# Computed density and minimum direct gap for a set of crystals that contain beryllium

Calculations with optB88-vdW in SIESTA gave the density and minimum direct gap of the 9 crystals that contain beryllium shown below.

```
crystal            density (g/cm³)  minimum direct gap (eV)
Li2BeSiO4 (Pc)               2.641                      6.3
ZnBeS2 (P3m1)                3.309                      3.3
ZnBeO2 (Pmn2_1)              4.712                      2.5
ZnBeO2 (P3m1)                4.638                      2.3
ZnBeSe2 (P3m1)               4.711                      2.2
La2BeP2Te (P-6m2)            4.111                      1.7
ZnBeTeSe (P3m1)              5.033                      1.5
Be2CdHgS4 (P3m1)             4.801                      0.7
BeAu4O6 (R-3m)               9.005                      0.4
```

The minimum direct gap and the density broadly move in opposite directions across the table. The trend does not hold for ZnBeO2 (Pmn2_1) against La2BeP2Te. Although ZnBeO2 (Pmn2_1) has a larger minimum direct gap, 2.5 eV compared with 1.7 eV, its density of 4.712 g/cm³ is higher than the 4.111 g/cm³ of La2BeP2Te.